This table collects density of states near the Fermi level and substitution energy for 12 hafnium-doped crystals, all obtained from r2SCAN calculations in the unnamed plane-wave code.

| crystal | crystal structure | defect | DOS within 0.4 eV of the Fermi level (states/eV per atom) | substitution energy (eV) |
|---|---|---|---|---|
| YAuGe | P6_3mc | Hf-doped, cell of 24 atoms | 0.254 | 2.08 |
| Ta5W4Mo | P4/mmm | Hf-doped, cell of 40 atoms | 0.779 | 0.67 |
| Zr5Te4 | I4/m | Hf-doped, cell of 27 atoms | 0.626 | 0.47 |
| TiNbSi4 | F222 | Hf-doped, cell of 36 atoms | 0.253 | 0.24 |
| TaRe | Cmmm | Hf-doped, cell of 32 atoms | 0.461 | 0.15 |
| Nb3Sn | Pm-3n | Hf-doped, cell of 32 atoms | 1.091 | 0.07 |
| Zr3CN | R-3 | Hf-doped, cell of 30 atoms | 0.572 | 0.02 |
| Ti | Cmmm | Hf-doped, +3% biaxial strain in the (10-10) plane, cell of 36 atoms | 1.028 | -0.08 |
| ZrV2 | I4_1/amd | Hf-doped, +2.4% biaxial strain in the (001) plane, cell of 24 atoms | 1.683 | -0.17 |
| TiTa3C4 | Pmmm | Hf-doped, cell of 32 atoms | 0.281 | -0.78 |
| Ta2NbN3 | P-62c | Hf-doped, cell of 36 atoms | 0.091 | -1.34 |
| WMoN2 | P-3m1 | Hf-doped, cell of 36 atoms | 0.410 | -2.70 |

The extremes of substitution energy are 2.08 eV for Hf-doped YAuGe and -2.70 eV for Hf-doped WMoN2. Sorting by substitution energy gives no clear ordering of the density of states near the Fermi level. Conventions: neutral defects, atoms exchanged with the pure elements.